Band gaps for a set of crystals of space group R32

The table below lists the band gaps of 6 crystals of space group R32, calculated with GLLB-SC in GPAW 26.7.0. All structures were first relaxed with PBE and then used as they were. Keep in mind that the mean atomic mass comes from the formula alone, not from the calculations.

| crystal | band gap (eV) | mean atomic mass (u) |
|---|---|---|
| PbTiO3 | 1.760 | 60.6 |
| SnO2 | 4.821 | 50.2 |
| BaZrAl2O6 | 5.638 | 37.9 |
| GeO2 | 5.978 | 34.9 |
| CO2 | 9.105 | 14.7 |
| SiO2 | 10.018 | 20.0 |

SiO2 has the largest band gap in the table, 10.018 eV, and PbTiO3 the smallest, 1.760 eV. In most cases, the crystal with the larger band gap has the lower mean atomic mass. An example that does not fit is SiO2, whose band gap (10.018 eV) is larger than that of CO2 (9.105 eV), although its mean atomic mass (20.0 u) is higher than that of CO2 (14.7 u). Down one group (CO2 9.105 eV, SiO2 10.018 eV, GeO2 5.978 eV, SnO2 4.821 eV), the band gap changes direction at least once.